## Mean nearest-neighbour distance and electron affinity of films that contain oxygen

Below you will find 6 films that contain oxygen with their mean nearest-neighbour distance and electron affinity, all of them computed with PBEsol in Quantum ESPRESSO.

| crystal | crystal structure | film | mean nearest-neighbour distance (Å) | electron affinity (eV) |
|---|---|---|---|---|
| YAlO3(11-20) | R-3c | 10.5 Å | 1.9344 | 2.473 |
| GaInCu2O4(10-10) | P-3m1 | 10.9 Å | 1.8873 | 4.678 |
| TiO2(100) | Pbcn | 4.5 Å | 1.7851 | 4.784 |
| NaSbO3(11-20) | R-3 | 10.7 Å | 2.0431 | 4.909 |
| Cu3AuO2(0001) | R-3m | 11.6 Å | 1.8764 | 4.981 |
| GeSnO4(010) | Cmmm | 9.8 Å | 1.9340 | 6.256 |

Of all the crystals here, GeSnO4(010) has the largest electron affinity (6.256 eV), while YAlO3(11-20) has the smallest (2.473 eV). I don't see a clear connection between the mean nearest-neighbour distance and the electron affinity in these results.